Lattice parameter a and density for a set of crystals of space group Pmmm that contain oxygen

For this exercise we took 12 crystals of space group Pmmm that contain oxygen and calculated their lattice parameter a and density with PET-MAD-S 1.6, using UPET 0.3.1. The results are in the table. Unlike the other columns, the mean atomic mass needed no calculation. We worked it out from the formula.

| crystal | a (Å) | density (g/cm³) | mean atomic mass (u) |
|---|---|---|---|
| BaSrZrHfO6 | 4.16 | 6.8 | 59.07 |
| Ba2LaCu3O7 | 3.87 | 6.7 | 55.09 |
| BaCaZrHfO6 | 4.13 | 6.4 | 54.31 |
| Ba2YCu3O7 | 3.81 | 6.4 | 51.25 |
| W2SiGeO8 | 2.75 | 8.2 | 49.70 |
| TiWO4 | 2.84 | 7.5 | 49.28 |
| HfTiO4 | 3.10 | 7.0 | 48.39 |
| Sr2InCu3O7 | 3.67 | 6.2 | 45.59 |
| ZrSi2PbO8 | 3.00 | 6.2 | 40.22 |
| MoSnO4F2 | 3.80 | 4.3 | 39.58 |
| TiGeO4 | 2.90 | 5.2 | 30.75 |
| Si3GeO8 | 2.72 | 4.8 | 23.74 |

When we sorted the crystals by lattice parameter a, the mean atomic mass mostly rose along with it: where the lattice parameter a was larger, the mean atomic mass was usually higher too. The trend breaks for MoSnO4F2 and W2SiGeO8. Although the lattice parameter a of MoSnO4F2 is larger (3.80 Å, compared with 2.75 Å for W2SiGeO8), the mean atomic mass of MoSnO4F2 is lower (39.58 u, compared with 49.70 u). The 4 crystals that contain barium had a mean lattice parameter a of 3.99 Å. For the other crystals the mean was 3.10 Å. Looking down the lattice parameter a column, we found the largest value for BaSrZrHfO6 (4.16 Å) and the smallest for Si3GeO8 (2.72 Å). A close look at W2SiGeO8 and Si3GeO8 was useful. Their lattice parameter a was almost equal, 2.75 Å and 2.72 Å, yet the mean atomic mass was 49.70 u for W2SiGeO8 and 23.74 u for Si3GeO8.